### Defect formation energy, density of states near the Fermi level and outward shift of the neighbours for a set of selenium vacancies

The following 16 selenium vacancies were calculated with r2SCAN+D3(BJ), using VASP 6.6.1. For each crystal the table shows the defect formation energy, density of states near the Fermi level and outward shift of the neighbours.

| crystal | crystal structure | defect | defect formation energy (eV) | DOS within 0.4 eV of the Fermi level (states/eV per atom) | mean outward shift of neighbours (Å) |
|---|---|---|---|---|---|
| TiSn2Se6 | C2/m | Se vacancy (next to 3 Sn), cell of 26 atoms | 1.156 | 0.272 | 0.260 |
| TiSnTe2Se2 | Pm | Se vacancy (next to 2 Sn and 1 Ti), cell of 23 atoms | 1.467 | 0.396 | −0.026 |
| PtSeS | P-3m1 | Se vacancy, cell of 23 atoms | 2.087 | 0.228 | 0.002 |
| TaSnSe4 | P-3m1 | Se vacancy (next to 3 Ta), cell of 23 atoms | 2.360 | 0.232 | 0.428 |
| Hf2TiSe6 | C2/m | Se vacancy (next to 1 Hf and 2 Ti), cell of 26 atoms | 2.803 | 0.365 | 0.356 |
| HfTiSe2S2 | P2/m | Se vacancy, cell of 23 atoms | 2.868 | 0.485 | 0.317 |
| HfTiSe4 | P-3m1 | Se vacancy (next to 3 Ti), cell of 23 atoms | 2.906 | 0.422 | 0.302 |
| TaW3Se8 | Pmm2 | Se vacancy (site 3 of 4), cell of 23 atoms | 2.970 | 0.167 | −0.193 |
| NbMoSe2S2 | P3m1 | Se vacancy (site 2 of 4), cell of 35 atoms | 3.240 | 0.448 | 0.018 |
| TiMoSe2S2 | P3m1 | Se vacancy (next to 3 Mo), cell of 23 atoms | 3.380 | 0.389 | −0.026 |
| NbW3Se6S2 | P3m1 | Se vacancy (site 5 of 6), cell of 35 atoms | 3.466 | 0.241 | −0.051 |
| NbMoSe4 | P-6m2 | Se vacancy (next to 3 Mo), cell of 23 atoms | 3.510 | 0.451 | −0.024 |
| Zr2HfTaSe8 | P2/m | Se vacancy (next to 2 Hf and 1 Zr), cell of 23 atoms | 4.085 | 0.458 | 0.010 |
| Hf4TeSe7 | P3m1 | Se vacancy (site 7 of 7), cell of 35 atoms | 4.228 | 0.305 | 0.339 |
| HfTeSe | P3m1 | Se vacancy, cell of 26 atoms | 4.300 | 0.385 | 0.359 |
| Hf3Te3Se2S | P3m1 | Se vacancy (site 1 of 2), cell of 35 atoms | 4.550 | 0.278 | 0.025 |

The defect formation energy is highest for the Se vacancy in Hf3Te3Se2S (4.550 eV) and lowest for the Se vacancy in TiSn2Se6 (1.156 eV). Sorting the table by density of states near the Fermi level does not bring the defect formation energy into any recognizable order. Of the crystals in the table, 3 contain tin. Their mean defect formation energy is 1.661 eV, while the others average 3.415 eV. Although the density of states near the Fermi level of the Se vacancy in TiSnTe2Se2 (0.396 states/eV per atom) is close to that of the Se vacancy in TiMoSe2S2 (0.389 states/eV per atom), their defect formation energies differ clearly, at 1.467 eV and 3.380 eV.

We treat only neutral defects, and the defect energies assume that atoms are exchanged with the pure elements.